**Calculated values of maximum atomic spin moment and surface energy across films that contain iron**

The data set covers 7 films that contain iron. For each of them the maximum atomic spin moment and surface energy were calculated in GPAW 26.7.0 with local orbitals with PBE, and the results are listed in the table.

```
crystal     crystal structure    film  max. spin moment of an atom (μB)  surface energy (J/m²)
FeCl2(100)             rutile  11.9 Å                              3.40                  0.332
AlFe(110)           CsCl type  10.2 Å                              1.90                  2.000
FeRh(110)           CsCl type  10.6 Å                              3.17                  2.020
Fe3Pt(111)         Cu3Au type   8.6 Å                              2.80                  2.147
GaFe3(111)         Cu3Au type   4.2 Å                              2.45                  2.180
Fe3Si(110)              Fm-3m   7.9 Å                              2.57                  2.542
FeCo(110)           CsCl type   8.0 Å                              2.81                  2.883
```

Among the crystals listed, the largest maximum atomic spin moment belongs to FeCl2(100) (3.40 μB) and the smallest maximum atomic spin moment to AlFe(110) (1.90 μB). No clear trend connects the surface energy with the maximum atomic spin moment here. A close match in surface energy does not imply a close match in maximum atomic spin moment, as the comparison of AlFe(110) and FeRh(110) shows: their surface energies are 2.000 J/m² and 2.020 J/m², their maximum atomic spin moments 1.90 μB and 3.17 μB.